I calculated minimum direct gap and effective electron mass for 9 crystals that contain niobium with PBE, using CP2K 2026.2. The results are collected in the table below. Before these calculations, I had relaxed the crystal structures with PBEsol. Unlike the other values, the mean atomic mass follows from the formula alone.

```json
[
  {"crystal": "Y2TaNbO8", "structure": "P-4m2", "minimum direct gap (eV)": 2.45, "electron mass (mₑ)": 0.469, "mean atomic mass (u)": 48.3},
  {"crystal": "LiNbO3", "structure": "R-3c", "minimum direct gap (eV)": 2.69, "electron mass (mₑ)": 0.570, "mean atomic mass (u)": 29.6},
  {"crystal": "Nb2O5", "structure": "C2/m", "minimum direct gap (eV)": 2.87, "electron mass (mₑ)": 0.593, "mean atomic mass (u)": 38.0},
  {"crystal": "Li2NbSbO6", "structure": "R3", "minimum direct gap (eV)": 3.11, "electron mass (mₑ)": 0.711, "mean atomic mass (u)": 32.5},
  {"crystal": "Ta2NbVO10", "structure": "Pmm2", "minimum direct gap (eV)": 1.58, "electron mass (mₑ)": 0.810, "mean atomic mass (u)": 47.6},
  {"crystal": "Li2TaNbS6", "structure": "R3", "minimum direct gap (eV)": 1.17, "electron mass (mₑ)": 0.851, "mean atomic mass (u)": 48.0},
  {"crystal": "Ta3NbO10", "structure": "Amm2", "minimum direct gap (eV)": 2.80, "electron mass (mₑ)": 0.877, "mean atomic mass (u)": 56.8},
  {"crystal": "CsLiTaNbO6", "structure": "R3m", "minimum direct gap (eV)": 2.58, "electron mass (mₑ)": 1.207, "mean atomic mass (u)": 51.0},
  {"crystal": "LuNbO4", "structure": "P2_1", "minimum direct gap (eV)": 2.76, "electron mass (mₑ)": 1.678, "mean atomic mass (u)": 55.3}
]
```

The effective electron mass and the mean atomic mass tend to rise together: a larger effective electron mass usually comes with a higher mean atomic mass. This does not hold for Li2NbSbO6 and Y2TaNbO8. Although Li2NbSbO6 has the larger effective electron mass (0.711 mₑ against 0.469 mₑ), its mean atomic mass of 32.5 u is lower than that of Y2TaNbO8, 48.3 u.